Computed maximum atomic spin moment and density of states near the Fermi level of gallium-doped crystals

This log entry collects the maximum atomic spin moment and density of states near the Fermi level of 10 gallium-doped crystals, calculated at the PBEsol level in VASP 6.6.1.

| crystal | crystal structure | defect | max. spin moment of an atom (μB) | DOS within 0.4 eV of the Fermi level (states/eV per atom) |
|---|---|---|---|---|
| Fe2Si | I4/mmm | Ga-doped, cell of 27 atoms | 1.238 | 0.89 |
| Co2AuSn | Pmmm | Ga-doped, +1% biaxial strain in the (100) plane, cell of 32 atoms | 0.751 | 1.02 |
| MnPt3 | Cu3Au type | Ga-doped, cell of 32 atoms | 3.668 | 0.77 |
| Co3NiB2 | Cmmm | Ga-doped, cell of 36 atoms | 0.937 | 0.94 |
| Cr2CoO4 | spinel | Ga-doped, cell of 28 atoms | 2.829 | 0.32 |
| FeCu2GeS4 | I-42m | Ga-doped, cell of 32 atoms | 3.048 | 0.39 |
| MnNiSb | half-Heusler | Ga-doped, cell of 24 atoms | 3.552 | 0.31 |
| Al2CoNi3 | P4mm | Ga-doped, cell of 24 atoms | 0.639 | 1.06 |
| Co13Pt3 | P-6m2 | Ga-doped, cell of 48 atoms | 1.701 | 1.05 |
| FeCo | CsCl type | Ga-doped, cell of 32 atoms | 2.730 | 0.70 |

Set side by side, density of states near the Fermi level and maximum atomic spin moment mostly run against each other, a higher density of states near the Fermi level going with a smaller maximum atomic spin moment. Compared with Ga-doped Cr2CoO4, Ga-doped MnPt3 has a higher density of states near the Fermi level, 0.77 states/eV per atom against 0.32 states/eV per atom, and nevertheless a larger maximum atomic spin moment, 3.668 μB against 2.829 μB.